## Calculated density of states near the Fermi level, outward shift of the neighbours and maximum shift of a host atom of point defects in crystals that contain palladium

The following table gives calculated values for 17 point defects in crystals that contain palladium. The density of states near the Fermi level, outward shift of the neighbours and maximum shift of a host atom were computed with PBEsol, and all runs were performed with the unnamed code.

```
crystal       crystal structure                                                             defect  DOS within 0.4 eV of the Fermi level (states/eV per atom)  mean outward shift of neighbours (Å)  max. shift of a host atom (Å)
NiPd                       C2/m        Pd-on-Ni antisite (next to 5 Ni and 7 Pd), cell of 24 atoms                                                      1.432                                  0.04                            0.1
CoNi9Pd2                 P4/mmm                         Ni vacancy (site 2 of 4), cell of 47 atoms                                                      1.410                                 -0.02                            0.1
FeNi4Pd2Pt                 P4mm  Fe-on-Ni antisite (next to 4 Ni, 4 Pd and 4 Pt), cell of 32 atoms                                                      1.154                                  0.00                            0.0
Fe6PdPt                  P4/mmm                  Pd-on-Fe antisite (site 2 of 2), cell of 32 atoms                                                      1.112                                  0.03                            0.0
NiPd2RuGe2                P-4m2                                       Ge vacancy, cell of 23 atoms                                                      0.708                                 -0.07                            0.5
La2ZnPd2Sn                   Pc                                La-on-Zn antisite, cell of 24 atoms                                                      0.689                                 -0.07                            0.8
MnPd2                      Pnma                         Pd vacancy (site 1 of 2), cell of 23 atoms                                                      0.520                                 -0.04                            0.1
Ti3Pd3Pt2Si8                 Pm                        Pt vacancy (11-fold site), cell of 31 atoms                                                      0.510                                 -0.07                            0.3
Ti2PdIrSi4                   Pm                                Ti-on-Ir antisite, cell of 32 atoms                                                      0.497                                  0.08                            0.2
AuPd2Te6                  P-31m                                Pd-on-Te antisite, cell of 27 atoms                                                      0.487                                 -0.07                            0.4
HfPd3                  P6_3/mmc                         Hf vacancy (site 1 of 2), cell of 31 atoms                                                      0.481                                 -0.02                            0.2
TiPd5Si                  P4/mmm                 Ti-on-Pd antisite (12-fold site), cell of 28 atoms                                                      0.472                                  0.01                            0.1
TiPdSi2                  Pmc2_1                                       Ti vacancy, cell of 31 atoms                                                      0.469                                 -0.08                            0.1
ThAl8Pd4                 I4/mmm                                Th-on-Pd antisite, cell of 26 atoms                                                      0.390                                  0.22                            0.9
PdPtGe2                    P2_1                  Pt-on-Ge antisite (7-fold site), cell of 32 atoms                                                      0.362                                  0.13                            0.6
Ni7PdSi4Ge4                  Pm                         Ni vacancy (site 1 of 5), cell of 31 atoms                                                      0.306                                 -0.04                            0.3
PdPt3Si4                     Pm                         Pt vacancy (site 1 of 3), cell of 31 atoms                                                      0.244                                 -0.10                            0.2
```

Of the crystals in the table, the Th-on-Pd antisite in ThAl8Pd4 has the largest outward shift of the neighbours, at 0.22 Å, and the Pt vacancy in PdPt3Si4 the smallest, at -0.10 Å. The data do not show any evident connection between the outward shift of the neighbours and the density of states near the Fermi level.